## Crystals that contain copper: minimum direct gaps

Below are the minimum direct gaps of 13 crystals that contain copper. They were calculated, not measured. The method was PBE0, and the program was PySCF. The crystal structures had been relaxed with r2SCAN before these calculations. The mean atomic mass depends only on the formula. It is not an output of the calculations.

<table>
<tr><th>crystal</th><th>minimum direct gap (eV)</th><th>mean atomic mass (u)</th></tr>
<tr><td>CuI (wurtzite)</td><td>2.9</td><td>95.22</td></tr>
<tr><td>CuI (zinc blende)</td><td>2.7</td><td>95.22</td></tr>
<tr><td>LaCuTeO (P4/nmm)</td><td>2.9</td><td>86.51</td></tr>
<tr><td>LaCuSeO (P4/nmm)</td><td>3.2</td><td>74.36</td></tr>
<tr><td>CuBr (zinc blende)</td><td>2.1</td><td>71.72</td></tr>
<tr><td>K2CuSb (Cmcm)</td><td>2.6</td><td>65.88</td></tr>
<tr><td>BaCu2S2 (I4/mmm)</td><td>1.6</td><td>65.71</td></tr>
<tr><td>LaCuSO (P4/nmm)</td><td>3.6</td><td>62.63</td></tr>
<tr><td>VCu3SeS3 (R3m)</td><td>3.2</td><td>52.09</td></tr>
<tr><td>CuCl (zinc blende)</td><td>2.4</td><td>49.50</td></tr>
<tr><td>CuCl (wurtzite)</td><td>2.5</td><td>49.50</td></tr>
<tr><td>ScCuS2 (P3m1)</td><td>3.2</td><td>43.16</td></tr>
<tr><td>AlGaCu2O4 (P-3m1)</td><td>4.1</td><td>35.97</td></tr>
</table>

A crystal's minimum direct gap gives no clear hint of its mean atomic mass in this set. In the series CuCl (zinc blende) 2.4 eV, CuBr 2.1 eV, CuI (zinc blende) 2.7 eV, one element moves down its group. The minimum direct gap does not change in one direction throughout.

Not every crystal listed has necessarily been made. Some exist only on paper. Calculations of this kind cannot decide the question.